The table lists the density of states near the Fermi level, surface energy and work function of 9 films with (010) faces, calculated with PBEsol in the unnamed code.

| crystal | crystal structure | film | DOS within 0.2 eV of the Fermi level (states/eV per atom) | surface energy (J/m²) | work function (eV) |
|---|---|---|---|---|---|
| VCoSi(010) | Pnma | 5.3 Å | 1.441 | 3.29 | 4.78 |
| Ta3WMo2(010) | Amm2 | 9.6 Å | 1.059 | 3.63 | 4.03 |
| Co2SbAs(010) | Cm | 16.4 Å | 0.733 | 1.40 | 4.94 |
| HfTi2NbN4(010) | C2/m | 4.6 Å | 0.642 | 2.97 | 3.50 |
| TiSi(010) | Pnma | 5.4 Å | 0.612 | 2.17 | 4.15 |
| W2MoSi5Ge(010) | Cm | 9.1 Å | 0.532 | 2.40 | 4.42 |
| NbWO4(010) | Cmmm | 7.0 Å | 0.459 | 1.14 | 5.24 |
| MgAl5(010) | C2/m | 8.8 Å | 0.438 | 1.04 | 3.70 |
| CuAg2Sn(010) | Pm | 16.0 Å | 0.314 | 0.83 | 4.53 |

Among the listed crystals, the surface energy is highest for Ta3WMo2(010) (3.63 J/m²) and lowest for CuAg2Sn(010) (0.83 J/m²). The surface energy tends to increase with the density of states near the Fermi level: crystals whose density of states near the Fermi level is higher mostly have a higher surface energy. Although the density of states near the Fermi level of Co2SbAs(010) (0.733 states/eV per atom) is higher than that of W2MoSi5Ge(010) (0.532 states/eV per atom), the surface energy of Co2SbAs(010) (1.40 J/m²) is lower than that of W2MoSi5Ge(010) (2.40 J/m²).